# Lattice parameter a and band gap computed for a set of crystals of space group R-3m that contain gallium

The table lists the lattice parameter a and band gap of 10 crystals of space group R-3m that contain gallium, calculated with rev-vdW-DF2 in CP2K 2026.2. The column for mean atomic mass was derived from the chemical formula, not calculated.

\begin{tabular}{lrrr}
\hline
crystal & mean atomic mass (u) & a (Å) & band gap (eV) \\
\hline
GaPbTe & 134.84 & 3.995 & 0.00 \\
Ga2Te2Se & 94.72 & 4.033 & 0.00 \\
CaGa2 & 59.84 & 3.776 & 0.00 \\
GaIn3N4 & 58.78 & 3.259 & 0.00 \\
GaInN2 & 53.14 & 3.181 & 0.25 \\
YGaN2 & 46.66 & 3.317 & 1.62 \\
Ga2PN & 46.11 & 3.279 & 0.00 \\
ScGaN2 & 35.67 & 3.135 & 1.50 \\
GaAlN2 & 31.18 & 2.952 & 1.97 \\
LiGaO2 & 27.17 & 2.948 & 3.65 \\
\hline
\end{tabular}

As a tendency, the lattice parameter a was larger for crystals with a higher mean atomic mass. One exception was GaIn3N4: its mean atomic mass was higher than that of YGaN2 (58.78 u against 46.66 u), yet its lattice parameter a was smaller (3.259 Å against 3.317 Å). At 4.033 Å, Ga2Te2Se showed the largest lattice parameter a of the table. LiGaO2 showed the smallest lattice parameter a, at 2.948 Å. The mean lattice parameter a was 3.187 Å for the 6 crystals that contain nitrogen, and 3.688 Å for the rest.